The volume per atom and density shown here for 14 crystals of space group R-3c that contain aluminium come from SevenNet-l3i5 calculations run in SevenNet. Unlike the other columns, the mean atomic mass is simply worked out from each formula.

| crystal | volume per atom (Å³) | mean atomic mass (u) | density (g/cm³) |
|---|---|---|---|
| AlBO3 | 8.14 | 17.16 | 3.5 |
| Al2O3 | 8.75 | 20.39 | 3.9 |
| AlGaO3 | 9.51 | 28.94 | 5.1 |
| ScAlO3 | 9.70 | 23.99 | 4.1 |
| AlInO3 | 10.26 | 37.96 | 6.1 |
| YAlO3 | 10.41 | 32.78 | 5.2 |
| AlBiO3 | 11.02 | 56.79 | 8.6 |
| LaAlO3 | 11.15 | 42.78 | 6.4 |
| AlF3 | 11.55 | 20.99 | 3.0 |
| Al | 16.82 | 26.98 | 2.7 |
| Al2S3 | 17.54 | 30.03 | 2.8 |
| YAlS3 | 19.80 | 42.41 | 3.6 |
| YAlSe3 | 23.36 | 70.56 | 5.0 |
| AlInSe3 | 23.92 | 75.74 | 5.3 |

The volume per atom ranges from 8.14 Å³ for AlBO3 up to 23.92 Å³ for AlInSe3. The mean atomic mass and the volume per atom mostly move together, so a higher mean atomic mass usually means a larger volume per atom.

Not every pair fits. The mean atomic mass of AlInO3 is higher than that of AlF3 (37.96 u against 20.99 u), and still the volume per atom of AlInO3 is smaller (10.26 Å³ against 11.55 Å³). Here the volume per atom rises steadily as one element moves down its group: ScAlO3 9.70 Å³, YAlO3 10.41 Å³, LaAlO3 11.15 Å³.